Listed below are 15 crystals of space group R3 that contain oxygen with their effective electron mass and band gap. All values were computed with PBE using GPAW. All calculations use structures previously relaxed with PBEsol.

```
crystal	electron mass (mₑ)	band gap (eV)
V2InTlO6	3.075	2.038
Ti2ZnCdO6	2.461	3.131
AlGa2InO6	0.248	2.720
Lu2AlGaO6	0.398	4.468
YGa2InO6	0.270	2.565
MgHf2ZnO6	0.426	4.547
Li2ZrMoO6	2.796	3.117
Sc2AlGaO6	0.764	4.844
V2AgHO6	1.725	1.041
LuAl2GaO6	0.366	3.973
YAlGa2O6	0.342	3.326
ScGaIn2O6	0.280	2.425
HfZn2SiO6	0.365	3.544
LiAlSn2O6	0.309	2.598
MgZnSi2O6	0.387	4.639
```

The band gap ranges from 1.041 eV for V2AgHO6 to 4.844 eV for Sc2AlGaO6. No clear relation between band gap and effective electron mass appears in this table. Within the table, the 4 crystals that contain indium show a mean band gap of 2.437 eV, compared with 3.566 eV for those that do not.